This screening covers 11 films with (100) faces. For each crystal, the surface energy and mean nearest-neighbour distance were computed at the PBEsol level using VASP.

| crystal | crystal structure | film | surface energy (J/m²) | mean nearest-neighbour distance (Å) |
|---|---|---|---|---|
| HgTe(100) | I-4m2 | 5.9 Å | 0.2 | 2.9775 |
| AlB2N3(100) | I-4m2 | 4.1 Å | 2.6 | 1.5807 |
| SnPbTeSe(100) | P4/nmm | 6.6 Å | 0.5 | 2.8038 |
| In(100) | I4/mmm | 8.4 Å | 0.5 | 3.2158 |
| Mg5ZnO6(100) | C2/m | 6.3 Å | 1.0 | 2.0946 |
| Zr3Ga2(100) | P4/mbm | 3.6 Å | 2.2 | 2.7702 |
| NaMgAs(100) | P4/nmm | 10.9 Å | 0.7 | 2.7170 |
| AlWMo(100) | I4mm | 6.5 Å | 3.1 | 2.5412 |
| CuPt(100) | C2/m | 10.6 Å | 2.2 | 2.5539 |
| Al6In(100) | C2/m | 9.4 Å | 0.9 | 2.8076 |
| Ni2Cu5(100) | C2/m | 8.2 Å | 2.1 | 2.4390 |

The mean nearest-neighbour distance generally decreases with increasing surface energy. This holds for most, though not necessarily all, of the crystals. Compare Zr3Ga2(100) with Mg5ZnO6(100). The surface energy is 2.2 J/m² for Zr3Ga2(100) and 1.0 J/m² for Mg5ZnO6(100). The mean nearest-neighbour distance, however, is 2.7702 Å for Zr3Ga2(100) and 2.0946 Å for Mg5ZnO6(100), so that of Zr3Ga2(100) is larger. Of all crystals listed, In(100) has the largest mean nearest-neighbour distance (3.2158 Å). AlB2N3(100) has the smallest mean nearest-neighbour distance (1.5807 Å).